# Table of mean nearest-neighbour distance, bulk modulus and shear modulus: crystals that contain sodium

The table gives mean nearest-neighbour distance, bulk modulus and shear modulus for 9 crystals that contain sodium, calculated with MACE-MPA-0+D3(BJ) in MACE 0.3.16.

| crystal | mean nearest-neighbour distance (Å) | bulk modulus (GPa) | shear modulus (GPa) |
|---|---|---|---|
| Ba6Na2TaBiO12 (R-3) | 2.2724 | 82 | 40.3 |
| NaLiS2 (P3m1) | 2.4151 | 33 | 13.1 |
| NaNbO3 (P4/mbm) | 2.1019 | 138 | 99.1 |
| RbNaS3 (Cmc2_1) | 2.4901 | 21 | 9.1 |
| Na2BiSbO4 (C2) | 2.1510 | 48 | 27.4 |
| KNaNbBiO6 (F-43m) | 2.1898 | 138 | 76.8 |
| Na2CaZrO4 (P1) | 2.2005 | 90 | 61.1 |
| Na4BrCl3 (I4/mmm) | 2.8001 | 24 | 15.5 |
| BaNa2MgN2O8 (P-3) | 1.6733 | 66 | 35.2 |

As a rule, though with exceptions, a crystal with a higher bulk modulus here has a smaller mean nearest-neighbour distance. Not every pair follows the tendency. KNaNbBiO6 has a higher bulk modulus than BaNa2MgN2O8 (138 GPa and 66 GPa), but its mean nearest-neighbour distance is larger (2.1898 Å and 1.6733 Å).